Results for crystals that contain zinc: densities of states near the Fermi level

This table gives the densities of states near the Fermi level of 10 crystals that contain zinc as calculated with LDA in GPAW. The mean atomic mass is given for reference and is obtained from the formula alone.

| crystal | DOS within 0.2 eV of the Fermi level (states/eV per atom) | mean atomic mass (u) |
|---|---|---|
| ZnAg (Fd-3m) | 0.237 | 86.6 |
| ZnAg (WC type) | 0.296 | 86.6 |
| MgZnCd2 (Heusler) | 0.302 | 78.6 |
| ZnHgS2 (R-3m) | 0.303 | 82.5 |
| LiZnAl (P4mm) | 0.348 | 33.1 |
| ZnGaNiBi (P3m1) | 0.367 | 100.7 |
| NaZn2Al2 (I4/mmm) | 0.373 | 41.5 |
| ZnNi (CsCl type) | 0.556 | 62.0 |
| Zr4ZnPt (C2/m) | 0.703 | 104.2 |
| ZnN (zinc blende) | 0.717 | 39.7 |

The highest density of states near the Fermi level in this set belongs to ZnN (0.717 states/eV per atom) and the lowest to ZnAg (Fd-3m) (0.237 states/eV per atom). Sorting by density of states near the Fermi level does not put the mean atomic mass values into any recognisable order. Close agreement in density of states near the Fermi level between ZnGaNiBi and NaZn2Al2, at 0.367 states/eV per atom and 0.373 states/eV per atom, is not matched in mean atomic mass, which comes to 100.7 u and 41.5 u respectively.